The values in this table are band gaps for 13 crystals that contain aluminium, calculated in GPAW 26.7.0 at the MS2 level. The atomic positions and cell shapes were taken from a prior PBEsol relaxation. The average atomic mass is just a consequence of the composition, so it is not an output of the calculations.

| crystal | structure | band gap (eV) | mean atomic mass (u) |
|---|---|---|---|
| AlAg | WC type | 0.000 | 67.4 |
| AlGa3O6 | Cm | 2.963 | 33.2 |
| Al2Te3 | R3 | 0.987 | 87.4 |
| AlCuAg | P3m1 | 0.000 | 66.1 |
| ScAlN2 | P4/mmm | 1.076 | 25.0 |
| AlIn2P3 | I-4m2 | 1.858 | 58.3 |
| ScAlO3 | R3c | 5.281 | 24.0 |
| AlGa2N3 | Imm2 | 2.659 | 34.7 |
| AlGaCu2O4 | P-3m1 | 1.290 | 36.0 |
| AlAs | zinc blende | 1.796 | 51.0 |
| NbAl3 | I4/mmm | 0.000 | 43.5 |
| Al8As7P | Pmm2 | 1.733 | 48.2 |
| AlGaB2N4 | Cm | 4.239 | 21.8 |

Splitting the table helps here: the 3 crystals that contain oxygen average 3.178 eV in band gap, the others 1.435 eV. In most cases, a crystal whose mean atomic mass is higher has a band gap that is smaller. An example that does not fit is AlIn2P3 against ScAlN2: 58.3 u against 25.0 u in mean atomic mass, but 1.858 eV against 1.076 eV in band gap, so the band gap of AlIn2P3 is larger.